This entry gives the calculated density of states near the Fermi level, degree of spin polarisation near the Fermi level and net spin moment per atom for 13 crystals of three elements, obtained with PBE in GPAW with local orbitals. The calculations use crystal structures relaxed beforehand with another method, PBEsol.

| crystal | DOS within 0.2 eV of the Fermi level (states/eV per atom) | degree of spin polarisation (%) | net moment per atom (μB) |
|---|---|---|---|
| MnCo2Si (Heusler) | 0.3 | 99.2 | 1.25 |
| Co3Au3Sn2 (Pmm2) | 1.1 | 62.0 | 0.53 |
| BiFeO3 (R3m) | 0.6 | 61.6 | 0.57 |
| Co3Ag3Sn2 (Pmm2) | 1.0 | 60.8 | 0.52 |
| CoCu6Pt (P-6m2) | 0.8 | 60.3 | 0.18 |
| Fe2AsI (P-6m2) | 1.1 | 55.8 | 1.00 |
| Fe2AsBr (P-6m2) | 1.0 | 51.3 | 0.94 |
| MnCoPb (half-Heusler) | 1.0 | 50.1 | 1.19 |
| AlFe3C (Pm-3m) | 1.0 | 49.9 | 0.57 |
| Fe2AsCl (P-6m2) | 1.0 | 49.7 | 0.94 |
| Fe4SbAs (P4mm) | 0.9 | 45.9 | 1.16 |
| Mn3Fe3Sn2 (P-6m2) | 0.8 | 28.6 | 1.38 |
| LiMnAs (P4/nmm) | 0.4 | 10.3 | 0.51 |

No crystal here exceeds Mn3Fe3Sn2 in net spin moment per atom (1.38 μB), and none falls below CoCu6Pt (0.18 μB). The table reveals no clear link between the degree of spin polarisation near the Fermi level and the net spin moment per atom. Among the crystals that contain manganese, 4 in number, the net spin moment per atom averages 1.08 μB. Among the rest it averages 0.71 μB. A similar degree of spin polarisation near the Fermi level does not mean a similar net spin moment per atom: MnCoPb has 50.1 % and 1.19 μB, AlFe3C has 49.9 % and 0.57 μB.